# Formation energy and volume per atom across crystals that contain zinc

For 19 crystals that contain zinc, the formation energy and volume per atom below were calculated with PBE in SIESTA 5.4.2.

| crystal | structure | formation energy (eV/atom) | volume per atom (Å³) |
|---|---|---|---|
| Zn4CuO5 | R3m | −1.222 | 12.3 |
| ZnSnN2 | P3m1 | 0.050 | 14.3 |
| Mn2ZnPd | P4/mmm | −0.110 | 14.7 |
| Zn5CoO6 | P3m1 | −1.326 | 12.3 |
| MnZn | CsCl type | 0.001 | 13.4 |
| Na2HfZnO4 | C2/m | −2.353 | 12.0 |
| Mg3ZnO4 | Pm-3m | −2.445 | 9.9 |
| LiZn2Ag | Heusler | −0.192 | 14.9 |
| Zn4SiSnO8 | P2/m | −1.764 | 10.6 |
| MgZn2 | cubic Laves | −0.157 | 16.2 |
| Ba2Ca2LiMg3Zn4 | Pm | −0.117 | 25.6 |
| Zn5Pb | R32 | 0.242 | 18.9 |
| CaZnC2O6 | R-3 | −1.968 | 11.1 |
| Ti3Zn | Pmm2 | −0.082 | 16.5 |
| MgZn4Cd3O8 | P3m1 | −1.523 | 13.8 |
| CaZn2CdO4 | Pm | −1.711 | 14.3 |
| Zn5In | R32 | 0.129 | 17.1 |
| Zn6AgAu | R-3m | −0.062 | 15.1 |
| MgZnO2 | Ima2 | −2.035 | 12.4 |

Crystals with a larger volume per atom mostly have a higher formation energy. LiZn2Ag runs against this: its volume per atom is larger than that of MnZn (14.9 Å³ against 13.4 Å³), but its formation energy is lower (−0.192 eV/atom against 0.001 eV/atom). The volume per atom ranges from 9.9 Å³ for Mg3ZnO4 to 25.6 Å³ for Ba2Ca2LiMg3Zn4.